All values of maximum shift of a host atom and outward shift of the neighbours in this table come from SevenNet-0 calculations performed with SevenNet on 15 zinc vacancies in crystals that contain oxygen.

```
crystal     crystal structure                                      defect  max. shift of a host atom (Å)  mean outward shift of neighbours (Å)
Mg2ZnO3                 P-3m1                Zn vacancy, cell of 23 atoms                          0.092                                  0.08
ZnO                 rock salt                Zn vacancy, cell of 53 atoms                          0.131                                  0.13
TiZnO3                    R-3                Zn vacancy, cell of 39 atoms                          0.139                                  0.11
MgZnO2                   R-3m                Zn vacancy, cell of 27 atoms                          0.142                                  0.14
MgZnSn2O6                  R3                Zn vacancy, cell of 39 atoms                          0.148                                  0.13
MgZnGe2O6                  R3                Zn vacancy, cell of 39 atoms                          0.170                                  0.09
Zn3BeO4                 I-42m  Zn vacancy (site 1 of 2), cell of 31 atoms                          0.198                                  0.20
MgZn3Cd2O6               C222  Zn vacancy (site 2 of 2), cell of 23 atoms                          0.331                                  0.28
ScZn3GaO6                 R3m  Zn vacancy (site 3 of 3), cell of 32 atoms                          0.390                                  0.33
Zn3CdO4                  P3m1  Zn vacancy (site 1 of 3), cell of 31 atoms                          0.399                                  0.26
Mg2Zn2CdO5                R3m  Zn vacancy (site 1 of 2), cell of 29 atoms                          0.404                                  0.34
ZnCuO2                   P3m1                Zn vacancy, cell of 35 atoms                          0.457                                  0.25
MgZn4CdO6                P3m1  Zn vacancy (site 1 of 4), cell of 35 atoms                          0.459                                  0.38
Zn4SO3                  P-43m                Zn vacancy, cell of 31 atoms                          0.464                                  0.15
MgZnCd2O4                Amm2                Zn vacancy, cell of 31 atoms                          0.556                                  0.39
```

With 0.39 Å, the Zn vacancy in MgZnCd2O4 shows the largest outward shift of the neighbours in the table, while the smallest outward shift of the neighbours, 0.08 Å, belongs to the Zn vacancy in Mg2ZnO3. There is a general tendency for the outward shift of the neighbours to be larger where the maximum shift of a host atom is larger. One deviation concerns the Zn vacancy in Zn4SO3 and the Zn vacancy in ScZn3GaO6, where the maximum shift of a host atom is larger for the Zn vacancy in Zn4SO3 (0.464 Å, compared with 0.390 Å for the Zn vacancy in ScZn3GaO6) but the outward shift of the neighbours of the Zn vacancy in Zn4SO3 (0.15 Å) is smaller than that of the Zn vacancy in ScZn3GaO6 (0.33 Å).